The table lists the density and lattice parameter a of 13 crystals with the half-Heusler structure, calculated with PBE in GPAW 26.7.0. No calculation is needed for the mean atomic mass, which follows from the formula.

| crystal | density (g/cm³) | mean atomic mass (u) | a (Å) |
|---|---|---|---|
| KInPd | 4.98 | 87 | 7.0302 |
| LuPtBi | 12.92 | 193 | 6.6762 |
| CdAuSb | 9.66 | 144 | 6.6686 |
| AlInPt | 9.26 | 112 | 6.2276 |
| LiHgP | 6.74 | 80 | 6.1715 |
| CeSO | 5.48 | 63 | 6.1102 |
| ScNiSb | 6.57 | 75 | 6.1076 |
| TiFeSn | 6.71 | 74 | 6.0374 |
| VNiSb | 7.50 | 77 | 5.8948 |
| GaCuSi | 5.39 | 54 | 5.8359 |
| MnCoSe | 7.18 | 64 | 5.6291 |
| VNiAs | 6.89 | 62 | 5.6256 |
| VNiP | 5.75 | 47 | 5.4572 |

At 7.0302 Å, the lattice parameter a of KInPd is the largest in the table. The smallest is that of VNiP, at 5.4572 Å. The mean atomic mass and the lattice parameter a tend to rise together: a higher mean atomic mass usually goes with a larger lattice parameter a. The tendency does not hold for VNiSb and CeSO. Although the mean atomic mass of VNiSb, 77 u, is higher than that of CeSO, 63 u, its lattice parameter a of 5.8948 Å is smaller than the 6.1102 Å of CeSO.